Crystals of space group Pmm2 that contain molybdenum and their calculated densities of states near the Fermi level

Below are calculated values of the densities of states near the Fermi level for 13 crystals of space group Pmm2 that contain molybdenum, obtained with r2SCAN in VASP 6.6.1. The geometries used here come from earlier relaxations with PBE. Unlike the other columns, the mean atomic mass comes straight from the chemical formula and was not calculated.

```
crystal,DOS within 0.2 eV of the Fermi level (states/eV per atom),mean atomic mass (u)
Ti2V3Mo3,1.142,67.05
Ta2V3Mo3,1.009,100.32
Nb2V3Mo3,0.997,78.31
V3Al2Mo3,0.919,61.83
Nb2WMo,0.616,116.40
MoTeSe6,0.598,87.17
Ti2VMoSi4,0.548,44.37
VMo3P4,0.527,57.84
WMoN2,0.520,76.95
TaMoN2,0.383,76.23
TaW2MoP4,0.377,96.06
ZrMoPBr,0.342,74.51
ZrHf2MoN4,0.327,75.02
```

The density of states near the Fermi level does not follow the mean atomic mass in any evident way here. The density of states near the Fermi level is highest for Ti2V3Mo3 (1.142 states/eV per atom) and lowest for ZrHf2MoN4 (0.327 states/eV per atom). Averaged over the 6 crystals that contain vanadium, the density of states near the Fermi level is 0.857 states/eV per atom, whereas the remaining crystals average 0.452 states/eV per atom.